### Table of change in volume per atom, maximum gap near the Fermi level, distance to the site's neighbours and substitution energy for point defects in crystals that contain magnesium

Below are 11 point defects in crystals that contain magnesium. For each, the table gives change in volume per atom, maximum gap near the Fermi level, distance to the site's neighbours and substitution energy as calculated with PBEsol in VASP.

| crystal | crystal structure | defect | change in volume (%) | max. gap near the Fermi level (eV) | mean distance to neighbours (Å) | substitution energy (eV) |
|---|---|---|---|---|---|---|
| Mg2SiGeO6 | R3 | Au-doped, cell of 40 atoms | 2.79 | 2.17 | 2.2639 | 8.25 |
| Mg2ZnO3 | Immm | H-doped, cell of 30 atoms | 2.26 | 3.21 | 2.2102 | 6.25 |
| Mg3ZnO4 | Cmmm | Ag-doped, cell of 32 atoms | 2.17 | 1.76 | 2.2436 | 3.77 |
| MgSe | rock salt | As-doped, cell of 32 atoms | 0.15 | 1.45 | 2.6996 | 2.60 |
| MgZnS2 | P-4m2 | Br-doped, +1.5% biaxial strain in the (001) plane, cell of 32 atoms | 2.00 | 2.38 | 2.7249 | 1.66 |
| MgZnO2 | P3m1 | Li-doped, cell of 32 atoms | -0.92 | 1.94 | 1.9872 | 0.69 |
| MgHgS2 | R3m | Tl-doped, +1.5% biaxial strain in the (0001) plane, cell of 28 atoms | 0.98 | 0.60 | 2.6694 | 0.53 |
| Mg2Cd3Te5 | R3m | Hg-doped, cell of 30 atoms | 0.07 | 0.93 | 2.8196 | 0.51 |
| MgZnCdS3 | P3m1 | Se-doped, cell of 24 atoms | 1.28 | 0.53 | 2.6710 | 0.29 |
| KMgP | P4/nmm | Ba-doped, cell of 24 atoms | 0.27 | 1.67 | 3.5446 | 0.22 |
| MgCdS2 | R-3m | Al-doped, cell of 28 atoms | -1.08 | 1.34 | 2.5044 | -0.29 |

Maximum gap near the Fermi level and substitution energy tend to rise together. Where the maximum gap near the Fermi level is larger, the substitution energy is mostly higher. Ba-doped KMgP goes against this: its maximum gap near the Fermi level is larger than that of Tl-doped MgHgS2 (1.67 eV against 0.60 eV), yet its substitution energy is lower (0.22 eV against 0.53 eV). Br-doped MgZnS2 and Ag-doped Mg3ZnO4 also break the trend. Br-doped MgZnS2 has the larger maximum gap near the Fermi level (2.38 eV against 1.76 eV), but its substitution energy of 1.66 eV is lower than the 3.77 eV of Ag-doped Mg3ZnO4. The largest maximum gap near the Fermi level is that of H-doped Mg2ZnO3, at 3.21 eV. The smallest maximum gap near the Fermi level is that of Se-doped MgZnCdS3, at 0.53 eV. Defect energies are for neutral defects, with atoms exchanged with the pure elements.